# Crystals that contain lead, with band gaps

We calculated the band gaps of 10 crystals that contain lead with LDA, using FLEUR MaX-R8.1. The table collects the results. The crystal structures were relaxed beforehand with rev-vdW-DF2, a different method from the one used here. The mean atomic mass is read off the formula. It is not an output of the calculations. Some of these crystals exist only on paper, and calculations like these do not tell whether all of them can be made.

| crystal | mean atomic mass (u) | band gap (eV) |
|---|---|---|
| WPbSe2S2 (P3m1) | 102.2 | 0.0 |
| ZrGe2PbTe5 (P3m1) | 120.2 | 0.0 |
| SnPbSbH (Amm2) | 112.2 | 0.0 |
| ZnPbSeS (P3m1) | 95.9 | 0.2 |
| SnPbTeS (Pmn2_1) | 121.4 | 0.3 |
| SnPbTe2 (Pmn2_1) | 145.3 | 0.3 |
| PbSe (Cmcm) | 143.1 | 0.6 |
| SnPb3O4 (Imma) | 100.5 | 0.8 |
| Zn2GePbO4 (P4mm) | 59.3 | 1.2 |
| PbI2 (Cmce) | 153.7 | 2.1 |

In this table the band gap and the mean atomic mass show no clear relation.